Below are work function, surface energy and mean nearest-neighbour distance of 9 films with (010) faces. None of the values is measured. They were computed in the unnamed code with PBE.

```
crystal           crystal structure    film  work function (eV)  surface energy (J/m²)  mean nearest-neighbour distance (Å)
Al6CoNi3Ru2(010)               Cmmm  18.7 Å               4.842                   1.79                                2.486
WMoSi2Ge2(010)                   Cm   9.8 Å               4.745                   2.24                                2.604
Ni3Te2(010)                  P2_1/m   5.7 Å               4.594                   0.70                                2.427
Al3Ga2(010)                    C2/m   7.4 Å               3.994                   0.71                                2.799
ZrTa3C4(010)                 P2_1/m   4.8 Å               3.946                   3.43                                2.179
InSn(010)                      Cmme   6.9 Å               3.920                   0.37                                3.256
BaPd2BiSb(010)                 Pmm2   7.3 Å               3.679                   0.62                                2.872
HfTi2(010)                     C2/m   9.2 Å               3.261                   1.82                                2.814
KEuAl2Au2(010)                   Cm   7.3 Å               2.853                   0.51                                2.802
```

The mean nearest-neighbour distance and the surface energy tend to move in opposite directions. Crystals with a larger mean nearest-neighbour distance mostly have a lower surface energy. HfTi2(010) goes against this trend. Its mean nearest-neighbour distance is larger than that of Ni3Te2(010), 2.814 Å against 2.427 Å. Yet its surface energy is higher, 1.82 J/m² against 0.70 J/m². By mean nearest-neighbour distance, HfTi2(010) and KEuAl2Au2(010) are almost equal, at 2.814 Å and 2.802 Å. By surface energy, they are not, at 1.82 J/m² and 0.51 J/m². For surface energy, ZrTa3C4(010) leads with 3.43 J/m². InSn(010) comes last with 0.37 J/m².